# A data brief on crystals of space group Cm: band gaps

The table below gives the band gaps of 9 crystals of space group Cm, calculated with PBEsol in GPAW. The crystal structures had been relaxed with PBE before these calculations. The mean atomic mass in the table follows from the chemical formula alone.

| crystal | band gap (eV) | mean atomic mass (u) |
|---|---|---|
| Al3Ga2As3P2 | 1.3 | 50.71 |
| YAl2In2N5 | 1.1 | 44.25 |
| CdSn2O3 | 0.9 | 66.30 |
| AlGaIn2N4 | 0.7 | 47.80 |
| Ge2BiSbSe5 | 0.3 | 96.76 |
| Co3NiCu2 | 0.0 | 60.43 |
| Si4Ge3Pb3 | 0.0 | 95.18 |
| NaLiNbO2 | 0.0 | 30.97 |
| Ga2Sb2AsN3 | 0.0 | 62.49 |

Of the crystals listed, 3 contain aluminium. Their mean band gap is 1.0 eV, compared with 0.2 eV for the others. No clear trend links the mean atomic mass to the band gap in the data shown.